Calculated volume per atom and net spin moment per atom for 8 crystals that contain europium. Method LDA, program unnamed. The mean atomic mass needs no calculation and is given from the formula.

| crystal | structure | volume per atom (Å³) | net moment per atom (μB) | mean atomic mass (u) |
|---|---|---|---|---|
| CaEuTi2O6 | I-42m | 10.959 | 0.68 | 38 |
| EuTiO3 | I4/mcm | 11.210 | 1.36 | 50 |
| SrEuTi2O6 | I-42m | 11.303 | 0.68 | 43 |
| EuTi2PbO6 | I-42m | 11.467 | 0.68 | 55 |
| BaEuTi2O6 | I-42m | 11.731 | 0.68 | 48 |
| SrEuCuO4 | I4mm | 11.935 | 0.87 | 52 |
| EuMg2Cu9 | P6_3/mmc | 13.679 | 0.58 | 64 |
| EuRu4P12 | Im-3 | 14.897 | 0.39 | 55 |

EuRu4P12 has the largest volume per atom in the table, 14.897 Å³. CaEuTi2O6 has the smallest, 10.959 Å³. Crystals with a larger volume per atom mostly have a higher mean atomic mass as well. Exception: SrEuCuO4 has the larger volume per atom (11.935 Å³ vs 11.467 Å³ for EuTi2PbO6), but its mean atomic mass is lower (52 u vs 55 u). CaEuTi2O6 10.959 Å³, SrEuTi2O6 11.303 Å³, BaEuTi2O6 11.731 Å³. Volume per atom increases with each step down the group. Averaged over the 5 crystals that contain titanium, the volume per atom is 11.334 Å³. Over the rest it is 13.504 Å³.